**Calculated formation energy and mean nearest-neighbour distance for crystals of space group P4/mbm that contain oxygen**

Calculations with SevenNet-l3i5 in SevenNet gave the formation energy and mean nearest-neighbour distance of the 6 crystals of space group P4/mbm that contain oxygen listed here.

```
crystal    formation energy (eV/atom)  mean nearest-neighbour distance (Å)
SrHfO3                          -3.39                                 2.20
SrZrO3                          -3.23                                 2.22
SrTiO3                          -3.14                                 2.13
Sr2TaGaO6                       -2.74                                 2.11
Sr2ZrSnO6                       -2.73                                 2.20
LiNbO3                          -2.37                                 2.08
```

LiNbO3 showed the highest formation energy in the table (-2.37 eV/atom), while the lowest formation energy, -3.39 eV/atom, was found for SrHfO3. Crystals with a higher formation energy tended to have a smaller mean nearest-neighbour distance. Compared with SrTiO3, Sr2ZrSnO6 had a higher formation energy, -2.73 eV/atom against -3.14 eV/atom, but a larger mean nearest-neighbour distance, 2.20 Å against 2.13 Å, contrary to the tendency. Down the group, the formation energy fell at every step: SrTiO3 -3.14 eV/atom, SrZrO3 -3.23 eV/atom, SrHfO3 -3.39 eV/atom.